I computed the band gaps for 7 crystals of space group Pnma with HSE06@PBE, using GPAW 26.7.0, and collect the results in the following table. The geometries come from a prior relaxation with LDA. The column of mean atomic mass needs no calculation, since the formula determines it.

```
crystal  band gap (eV)  mean atomic mass (u)
CsPbI3           3.033                 144.2
BaI2             3.940                 130.4
CsPbBr3          3.565                 116.0
CsPbCl3          4.121                  89.3
BaCl2            6.210                  69.4
CaZrO3           6.087                  35.9
MgSiO3           8.244                  20.1
```

The mean atomic mass and the band gap tend to move in opposite directions: where the mean atomic mass is higher, the band gap is mostly smaller. Not every pair follows this. For BaI2 the mean atomic mass is 130.4 u and for CsPbBr3 it is 116.0 u, so BaI2 has the higher mean atomic mass, yet the band gap of BaI2, 3.940 eV, is larger than that of CsPbBr3, 3.565 eV. Among these crystals, the band gap of MgSiO3 is largest, at 8.244 eV, while that of CsPbI3 is smallest, at 3.033 eV. Split into two groups, the table gives a mean band gap of 3.573 eV for the 3 crystals that contain lead and 6.120 eV for all others. Down the group, the band gap drops at every step: CsPbCl3 4.121 eV, CsPbBr3 3.565 eV, CsPbI3 3.033 eV.